Densities across crystals of three elements

Below are 16 crystals of three elements. The densities in the table come from PBE calculations run in VASP 6.6.1. The calculations do not produce the mean atomic mass. It is taken from the formula.

| crystal | mean atomic mass (u) | density (g/cm³) |
|---|---|---|
| Cd2HgTe3 (I-4m2) | 135 | 6.142 |
| Li2Al3H9 (P4/mmm) | 7 | 1.158 |
| Zr2CrN2 (P-3m1) | 52 | 5.524 |
| ZnBe3Se4 (P6mm) | 51 | 2.585 |
| Ga4SbAs (P-6m2) | 79 | 5.793 |
| ZrSeBr (P-6m2) | 83 | 6.253 |
| MgCd3Se4 (R-3m) | 85 | 6.455 |
| Li4BH (P-3m1) | 7 | 0.950 |
| Ga3SbAs2 (I-4m2) | 80 | 5.139 |
| ZrMoGe4 (F-43m) | 80 | 7.382 |
| HfBF (P4_2/mmc) | 69 | 7.930 |
| GaIn3P4 (P1) | 67 | 4.475 |
| Y2GeS4 (C2/m) | 54 | 3.635 |
| TaRuGe3 (P4/mmm) | 100 | 8.912 |
| Sc4SiS2 (P3m1) | 39 | 3.123 |
| Zn4SeS3 (P1) | 55 | 4.304 |

Of all entries, TaRuGe3 has the highest density (8.912 g/cm³), while the density of Li4BH is lowest (0.950 g/cm³). There is a tendency for the density to be higher where the mean atomic mass is higher. Cd2HgTe3 and HfBF go against this: the mean atomic mass of Cd2HgTe3 is higher (135 u against 69 u), yet its density is lower (6.142 g/cm³ against 7.930 g/cm³). Although the atoms in Cd2HgTe3 are heavier, Cd2HgTe3 has the lower density because they take up more room, 36.4 Å³ per atom compared with 14.5 Å³ for HfBF. Since density is mean atomic mass over volume per atom, that accounts for it fully. The mean density is 6.643 g/cm³ among the 3 crystals that contain germanium and 4.602 g/cm³ among the others. Expect slightly low densities here, since PBE usually gives volumes slightly larger than measured.